This record gives calculated Debye temperature, mean nearest-neighbour distance and shear modulus for 13 crystals of two elements. The calculations were run in CP2K with rev-vdW-DF2.

```
crystal             elastic Debye temperature (K)  mean nearest-neighbour distance (Å)  shear modulus (GPa)
NbN (NiAs type)                            712.77                                 2.24               185.68
LiCl (zinc blende)                         267.96                                 2.37                 8.23
B2Te5 (I4/m)                               228.89                                 2.43                25.50
PtAs2 (Pa-3)                               356.45                                 2.49                83.86
GaAs (zinc blende)                         314.70                                 2.49                37.94
PtGe2 (Pnnm)                               274.88                                 2.54                48.67
OsSi (CsCl type)                           430.46                                 2.56               129.31
AlSb (zinc blende)                         282.13                                 2.70                28.86
CdS (rock salt)                            301.09                                 2.75                35.79
TaW (Cmmm)                                 277.00                                 2.78                80.97
YAl2 (cubic Laves)                         471.16                                 2.94                59.57
PbS (NiAs type)                            204.79                                 3.04                24.89
LuIn3 (Cu3Au type)                         190.27                                 3.24                24.39
```

Crystals with a higher Debye temperature generally had a higher shear modulus as well. The trend did not hold for GaAs compared with TaW. Although GaAs had the higher Debye temperature (314.70 K versus 277.00 K), its shear modulus (37.94 GPa) was lower than that of TaW (80.97 GPa). The tendency also failed for LiCl compared with PbS. The Debye temperature was higher for LiCl, at 267.96 K against 204.79 K for PbS, and yet the shear modulus of LiCl, at 8.23 GPa, was lower than the 24.89 GPa of PbS. The upper end of the Debye temperature range was 712.77 K, for NbN. The lower end was 190.27 K, for LuIn3.